This section reports the elastic constant C33, Debye temperature and Poisson's ratio of 12 crystals that contain oxygen. The values were calculated with GPAW, using LDA.

```
crystal,C33 (GPa),elastic Debye temperature (K),Poisson's ratio
MgZnO2 (P-4m2),161.04,472.88,0.3598
ZnCdO2 (P-4m2),169.77,281.15,0.4130
InAsO4 (I4_1/a),196.18,448.64,0.3536
KScO2 (R-3m),227.85,629.18,0.2419
ZnO (wurtzite),243.14,403.57,0.3769
La2YAlO6 (R-3),270.46,386.66,0.3751
HfGeO4 (I-4m2),283.68,429.47,0.3617
KNbO2 (P6_3/mmc),325.52,623.62,0.2397
CaTaNO2 (P4/mmm),477.77,603.13,0.2627
SiSn3O8 (R-3),488.24,649.93,0.2858
AlAuO2 (R-3m),548.19,428.90,0.3325
SnSiO4 (I4_1md),598.15,661.43,0.3034
```

The Poisson's ratios range from 0.2397 for KNbO2 to 0.4130 for ZnCdO2. When the crystals are compared in pairs, the one with the higher Poisson's ratio usually has the lower Debye temperature. A counterexample is SnSiO4, whose Poisson's ratio (0.3034) is higher than that of KNbO2 (0.2397) but whose Debye temperature (661.43 K) is higher than the value for KNbO2 (623.62 K). For the subset of 3 crystals that contain zinc, the average Poisson's ratio amounts to 0.3832, whereas the other crystals average 0.3063.